## Computed volume per atom and band gap of crystals of four elements

Here we have 9 crystals of four elements. Their volume per atom and band gap were computed with RPBE, using Quantum ESPRESSO 7.5. The mean atomic mass in the table is not a calculated result: it follows directly from the chemical formula.

```
crystal,structure,mean atomic mass (u),volume per atom (Å³),band gap (eV)
ZrHf3Si4S4,I4mm,72.27,17.2,0.00
ZrHfSi2S2,Imma,65.00,17.2,0.00
TiVMnRu,P4mm,63.70,13.5,0.00
Zr3HfSi4S4,I4mm,57.73,17.4,0.00
TiVMnFe,P4mm,52.40,12.7,0.00
Ca2Sc2As2C,P-6m2,47.42,24.1,0.00
Li2TaSbO6,P4/m,41.26,11.7,1.60
Li2TaNbO6,P4/m,38.37,11.8,2.10
AlInB2N4,P3m1,27.43,9.6,0.93
```

For most of these crystals, a larger volume per atom goes along with a smaller band gap. The tendency does not hold for Li2TaNbO6 and AlInB2N4. The volume per atom is 11.8 Å³ for Li2TaNbO6 and 9.6 Å³ for AlInB2N4, while the band gap is 2.10 eV and 0.93 eV respectively, so the band gap of Li2TaNbO6 is larger. For the volume per atom, the extremes are Ca2Sc2As2C (24.1 Å³) and AlInB2N4 (9.6 Å³).